For 10 crystals of space group Immm that contain nitrogen, lattice parameter b and lattice parameter a were calculated with SevenNet-0 in SevenNet 0.13.0 and are tabulated below.

| crystal | b (Å) | a (Å) |
|---|---|---|
| TaW2N3 | 4.202 | 2.85 |
| Ti4VN5 | 4.220 | 3.00 |
| Ti4TaN5 | 4.290 | 3.03 |
| Ti4NbN5 | 4.300 | 3.03 |
| Ti2NbCN2 | 4.362 | 3.05 |
| HfTi2N3 | 4.367 | 3.09 |
| YGa2N3 | 4.615 | 3.15 |
| Zr2Nb3CN4 | 4.519 | 3.23 |
| Y3Al2N5 | 4.771 | 3.23 |
| Sc2InN3 | 4.598 | 3.24 |

The largest lattice parameter a belongs to Sc2InN3 (3.24 Å), the smallest to TaW2N3 (2.85 Å). Broadly, a crystal with a larger lattice parameter b also has a larger lattice parameter a. An exception: YGa2N3 has the larger lattice parameter b (4.615 Å against 4.519 Å for Zr2Nb3CN4) but a smaller lattice parameter a (3.15 Å against 3.23 Å).